# Calculated lattice parameter b, Fermi velocity and lattice parameter c of crystals of space group Pmmn

The table lists the lattice parameter b, Fermi velocity and lattice parameter c of 7 crystals of space group Pmmn, calculated with PBEsol in GPAW.

| crystal | b (Å) | mean Fermi velocity (×10⁵ m/s) | c (Å) |
|---|---|---|---|
| CoSi | 3.4016 | 2.62 | 4.753 |
| AlCu | 3.6687 | 7.98 | 5.145 |
| PtIr | 3.8593 | 3.99 | 5.487 |
| NiCu | 4.0769 | 2.31 | 4.303 |
| NaCd | 5.1365 | 9.37 | 5.969 |
| PdSi | 3.3722 | 7.20 | 5.010 |
| AlAg | 3.8795 | 9.30 | 5.452 |

Crystals with a higher Fermi velocity tend to have a larger lattice parameter c as well. One departure from this trend concerns AlCu and PtIr. Although the Fermi velocity of AlCu is higher (7.98 ×10⁵ m/s versus 3.99 ×10⁵ m/s), its lattice parameter c is smaller (5.145 Å versus 5.487 Å). The lowest Fermi velocity, 2.31 ×10⁵ m/s, belongs to NiCu, and the highest, 9.37 ×10⁵ m/s, to NaCd.